For 11 crystals that contain tellurium I ran PBE calculations in VASP 6.6.1. The table shows the resulting density, mean nearest-neighbour distance and formation energy. The average atomic mass is fixed by the formula, so it doesn't depend on the calculations.

```
crystal	density (g/cm³)	mean nearest-neighbour distance (Å)	formation energy (eV/atom)	mean atomic mass (u)
Li2TiTeO6 (Pmm2)	4.004	1.88	-1.823	29
Sc2GeTe2Se2 (Imm2)	5.104	2.73	-0.968	82
Mg2Zn2TeS3 (Amm2)	3.493	2.45	-0.938	50
CsInTeSe (Pmm2)	4.208	2.92	-0.675	114
Cd4TeSeS2 (R3m)	5.074	2.63	-0.555	90
MgZnCd2Te4 (Ama2)	5.028	2.76	-0.550	103
Zn3Hg2TeSe2S2 (Pm)	6.054	2.49	-0.423	95
Cd5Te3Se2 (C2/m)	6.838	2.89	-0.343	110
Ag6TeSBr2 (C2)	6.308	2.64	-0.178	97
AuSbTe2 (R-3m)	8.571	2.99	-0.060	143
GeSb2Te4 (I-4m2)	6.052	3.03	-0.008	118
```

I get the highest formation energy for GeSb2Te4, -0.008 eV/atom, and the lowest formation energy for Li2TiTeO6, -1.823 eV/atom. The mean atomic mass and the formation energy follow each other fairly well: a higher mean atomic mass mostly means a higher formation energy, with some exceptions. One case that doesn't fit is CsInTeSe compared with Zn3Hg2TeSe2S2. The mean atomic mass of CsInTeSe is 114 u and that of Zn3Hg2TeSe2S2 is 95 u, but the formation energy of CsInTeSe (-0.675 eV/atom) is lower than the -0.423 eV/atom of Zn3Hg2TeSe2S2.